The table below lists the outward shift of the neighbours and defect formation energy of 7 point defects in crystals that contain scandium, all calculated with r2SCAN+D3(BJ) in the unnamed code.

| crystal | crystal structure | defect | mean outward shift of neighbours (Å) | defect formation energy (eV) |
|---|---|---|---|---|
| SrSc2O4 | Cmcm | Sc vacancy, cell of 41 atoms | 0.148 | 13.7 |
| Sc2AlGaO6 | R3 | Sc vacancy (site 1 of 2), cell of 39 atoms | 0.131 | 13.7 |
| ScZnInO4 | R3m | Zn vacancy, cell of 48 atoms | 0.297 | 6.6 |
| Sc5N4 | R-3m | Sc vacancy (site 1 of 3), cell of 35 atoms | 0.122 | 2.5 |
| ScAlGa2O6 | R3 | Al-on-Sc antisite, cell of 40 atoms | −0.126 | 1.5 |
| Y3Sc2Al3O12 | Ia-3d | Y-on-Sc antisite, cell of 80 atoms | 0.111 | 0.7 |
| Sc3S2 | R-3m | S vacancy, cell of 34 atoms | −0.037 | 0.3 |

There is a rough trend. A higher defect formation energy usually comes with a larger outward shift of the neighbours. The Sc vacancy in Sc2AlGaO6 and the Zn vacancy in ScZnInO4 go against this. The Sc vacancy in Sc2AlGaO6 has the higher defect formation energy of the two (13.7 eV against 6.6 eV), yet its outward shift of the neighbours is smaller: 0.131 Å against 0.297 Å.